## Densities of states near the Fermi level of crystals that contain tungsten

Calculations with PBE in VASP gave the densities of states near the Fermi level of 10 crystals that contain tungsten. The table below shows the results. The geometries come from an earlier relaxation with PBEsol. The mean atomic mass comes from the formula alone, not from the calculations.

| crystal | structure | DOS within 0.2 eV of the Fermi level (states/eV per atom) | mean atomic mass (u) |
|---|---|---|---|
| WO2 | P4_2/mnm | 0.3 | 71.95 |
| NbW | Cmmm | 0.6 | 138.37 |
| Nb2WMo2 | R-3m | 0.5 | 112.31 |
| TiWSi2 | Imm2 | 0.4 | 71.97 |
| WP | wurtzite | 0.7 | 107.41 |
| MnWSn | P6_3/mmc | 0.8 | 119.16 |
| ZnWF6 | R-3 | 1.6 | 45.40 |
| CuW | R-3m | 0.6 | 123.69 |
| WP2 | C2/m | 0.3 | 81.93 |
| ZrWC2 | P-6m2 | 0.2 | 74.77 |

Knowing the density of states near the Fermi level of a crystal in this table says little about its mean atomic mass. ZnWF6 has the highest density of states near the Fermi level in the table (1.6 states/eV per atom). The lowest belongs to ZrWC2 (0.2 states/eV per atom).